# Crystals of space group P3m1 that contain sulfur, computed lattice parameter a, band gap and density

The table holds calculated lattice parameter a, band gap and density of 6 crystals of space group P3m1 that contain sulfur. Method: AM05. Program: VASP. The mean atomic mass follows directly from the formula. It was not calculated.

| crystal | a (Å) | band gap (eV) | mean atomic mass (u) | density (g/cm³) |
|---|---|---|---|---|
| Hg3Se2S | 4.30 | 0.0 | 132 | 7.8 |
| Cd3Se2S | 4.26 | 0.6 | 88 | 5.3 |
| Zn3Se2S | 3.93 | 1.4 | 64 | 5.0 |
| CoPd3Te2SeS | 3.87 | 0.0 | 93 | 8.6 |
| CoPd3Te2S2 | 3.80 | 0.0 | 87 | 8.3 |
| AlAgS2 | 3.50 | 1.8 | 50 | 4.6 |

Where the mean atomic mass is higher, the lattice parameter a is mostly larger too. CoPd3Te2SeS and Cd3Se2S break the trend. The mean atomic mass is higher for CoPd3Te2SeS (93 u) than for Cd3Se2S (88 u). The lattice parameter a is smaller for CoPd3Te2SeS (3.87 Å) than for Cd3Se2S (4.26 Å). Series with one element moving down a group: Zn3Se2S 3.93 Å, Cd3Se2S 4.26 Å, Hg3Se2S 4.30 Å. The lattice parameter a rises at each step.